Maximum gap near the Fermi level and maximum atomic spin moment calculated for point defects in crystals that contain oxygen

The values in the table were obtained from PBEsol calculations in Quantum ESPRESSO and cover the maximum gap near the Fermi level and maximum atomic spin moment of 11 point defects in crystals that contain oxygen.

| crystal | crystal structure | defect | max. gap near the Fermi level (eV) | max. spin moment of an atom (μB) |
|---|---|---|---|---|
| NiO | R-3m | Li-doped, cell of 28 atoms | 0.447 | 1.260 |
| AlGaO3 | Cm | 5.56% P | 0.955 | 0.289 |
| Cd3TeO6 | P2_1/c | 4.17% N | 0.299 | 0.565 |
| NaScO2 | R-3m | Sc vacancy, cell of 27 atoms | 4.253 | 0.333 |
| Mg2TiSiO6 | R3 | Nb-doped, cell of 40 atoms | 3.478 | 0.216 |
| Sc2BiClO4 | P4/mmm | Cl vacancy, cell of 31 atoms | 1.362 | 0.094 |
| SrTiO3 | P4mm | 12.5% Fe, −0.8% biaxial strain in the (001) plane | 0.723 | 1.580 |
| Fe3PO7 | R3m | F-doped, cell of 33 atoms | 0.282 | 3.651 |
| Li2Ti6O13 | C2/m | 7.69% N | 2.146 | 0.517 |
| KBe2BO3F2 | R32 | Si-doped, cell of 36 atoms | 2.579 | 0.093 |
| Al2Cd3SnO8 | Cm | Al vacancy (site 2 of 2), cell of 27 atoms | 0.781 | 0.450 |

Crystals with a larger maximum atomic spin moment mostly had a smaller maximum gap near the Fermi level. The tendency did not hold for the Sc vacancy in NaScO2 and the Cl vacancy in Sc2BiClO4. Although the maximum atomic spin moment of the Sc vacancy in NaScO2 was larger (0.333 μB, compared with 0.094 μB), its maximum gap near the Fermi level came out larger (4.253 eV, compared with 1.362 eV).